We report here the lattice parameter a and lattice parameter b of 11 crystals of space group Imma that contain fluorine, each calculated with PBE+U in VASP 6.6.1.

| crystal | a (Å) | b (Å) |
|---|---|---|
| BaNaCo2F7 | 7.62 | 7.852 |
| RbMn2F5 | 6.48 | 7.771 |
| RbMn2F6 | 7.50 | 7.848 |
| KMnCoF6 | 7.27 | 7.775 |
| CsMnAuF6 | 7.66 | 7.957 |
| Li2EuGaF7 | 7.55 | 10.679 |
| CsMnCuF5 | 6.71 | 7.726 |
| MnInAg2F7 | 7.78 | 11.113 |
| InCoAg2F7 | 7.62 | 10.846 |
| NaSrMn2F7 | 7.65 | 7.882 |
| RbVMnF6 | 7.51 | 7.690 |

- Across the table, lattice parameter b and lattice parameter a broadly rise together.
- Exceptions do occur. RbMn2F5 has a larger lattice parameter b than RbVMnF6 (7.771 Å against 7.690 Å), yet its lattice parameter a is smaller (6.48 Å against 7.51 Å).
- Likewise, Li2EuGaF7 shows a larger lattice parameter b than NaSrMn2F7 (10.679 Å and 7.882 Å, respectively) but a lattice parameter a that is smaller (7.55 Å against 7.65 Å).